## Distance to the site's neighbours and change in volume per atom of bismuth-doped crystals

The table below contains 11 bismuth-doped crystals. For each of them it gives the distance to the site's neighbours and change in volume per atom, which were calculated with PBEsol using GPAW.

```
crystal      crystal structure                                                               defect  mean distance to neighbours (Å)  change in volume (%)
Si                     diamond                                           Bi-doped, cell of 32 atoms                            2.642                 1.990
Si3PbC4                   P3m1                                           Bi-doped, cell of 32 atoms                            2.215                 3.926
Si3Ge3N8                    C2                                           Bi-doped, cell of 28 atoms                            2.164                 5.900
Si3Ge                     Cmcm  Bi-doped, +2.4% biaxial strain in the (010) plane, cell of 32 atoms                            2.660                 0.674
Si4Ge3Sn2C3               P3m1                                           Bi-doped, cell of 36 atoms                            2.413                 1.455
SiGe7                     P3m1                                           Bi-doped, cell of 32 atoms                            2.708                 3.378
Si6GeSn                  P-42m                                           Bi-doped, cell of 32 atoms                            2.642                 0.337
Si5GeN8                     Pm                                           Bi-doped, cell of 28 atoms                            2.119                 4.788
Si4Ge3Sn                  P3m1                                           Bi-doped, cell of 32 atoms                            2.689                 0.921
Pb4Se3S                  Pm-3m                                           Bi-doped, cell of 32 atoms                            2.972                -0.193
CaH2                      Pnma                                           Bi-doped, cell of 24 atoms                            2.479                 0.391
```

The largest distance to the site's neighbours in the table belongs to Bi-doped Pb4Se3S, at 2.972 Å. The smallest belongs to Bi-doped Si5GeN8, at 2.119 Å. There is a tendency, with some exceptions, for the distance to the site's neighbours to be smaller in crystals where the change in volume per atom is larger. Compare Bi-doped SiGe7 with Bi-doped CaH2. Although Bi-doped SiGe7 has the larger change in volume per atom (3.378 %, against 0.391 % for Bi-doped CaH2), its distance to the site's neighbours of 2.708 Å is larger than the 2.479 Å of Bi-doped CaH2.